## Table of volume per atom and density for crystals with the rock-salt structure

This table gives calculated volume per atom and density for 8 crystals with the rock-salt structure. The method is PBE+U, and the calculations were done in VASP. The mean atomic mass comes from the formula alone, not from the calculations.

\begin{tabular}{lrrr}
\hline
crystal & mean atomic mass (u) & volume per atom (Å³) & density (g/cm³) \\
\hline
CoO & 37.47 & 9.57 & 6.5 \\
FeO & 35.92 & 9.99 & 6.0 \\
MnO & 35.47 & 11.55 & 5.1 \\
ZrS & 61.64 & 17.86 & 5.7 \\
LuS & 103.52 & 19.44 & 8.8 \\
GdS & 94.66 & 22.04 & 7.1 \\
LaS & 85.48 & 25.39 & 5.6 \\
HoBi & 186.95 & 32.72 & 9.5 \\
\hline
\end{tabular}

Among these crystals, HoBi has the largest volume per atom (32.72 Å³) and CoO the smallest volume per atom (9.57 Å³). Where the volume per atom is larger, the mean atomic mass is mostly higher too.

MnO and CoO go against this. Although MnO has the larger volume per atom of the two (11.55 Å³ and 9.57 Å³), its mean atomic mass of 35.47 u is lower than the 37.47 u of CoO. LaS and LuS also go against the tendency. LaS has the larger volume per atom (25.39 Å³ against 19.44 Å³), yet its mean atomic mass is lower than that of LuS: 85.48 u against 103.52 u.